# Density, elastic constant C12, elastic constant C13 and elastic constant C44 of crystals of space group P-6m2, calculated values

Using UPET 0.3.1 at the PET-OMat-S level, I obtained the density, elastic constant C12, elastic constant C13 and elastic constant C44 of 12 crystals of space group P-6m2, as listed below. These results say nothing about whether each crystal can be made. A few exist only on paper.

| crystal | density (g/cm³) | C12 (GPa) | C13 (GPa) | C44 (GPa) |
|---|---|---|---|---|
| Ru3Si2 | 8.04 | 245.6 | 142 | 0.67 |
| Cs2HfPCl | 4.25 | 38.2 | 9 | 4.26 |
| In2AgAuSn2 | 8.78 | 70.9 | 35 | 4.89 |
| Tl3BrCl2 | 5.89 | 14.9 | 14 | 7.11 |
| Ni2AsI | 7.42 | 68.9 | 59 | 8.43 |
| BaLa3As3S | 4.78 | 66.6 | 16 | 18.00 |
| Ga3InC3 | 5.91 | 90.3 | 41 | 26.11 |
| Al2Ni7Ge2 | 7.46 | 158.2 | 76 | 40.39 |
| ZrHf3 | 11.49 | 60.7 | 64 | 45.81 |
| ScMn6Si3Sn3 | 6.83 | 69.1 | 58 | 74.44 |
| NiIr11 | 21.02 | 214.3 | 211 | 75.26 |
| Cr4AlGeC2 | 6.16 | 89.4 | 123 | 98.72 |

Crystals with a higher elastic constant C13 mostly have a higher density as well. Not every pair follows this. For Cr4AlGeC2 the elastic constant C13 is 123 GPa and for In2AgAuSn2 it is 35 GPa, so Cr4AlGeC2 has the higher elastic constant C13, yet the density of Cr4AlGeC2, 6.16 g/cm³, is lower than that of In2AgAuSn2, 8.78 g/cm³. The density is highest for NiIr11, with 21.02 g/cm³, and lowest for Cs2HfPCl, with 4.25 g/cm³.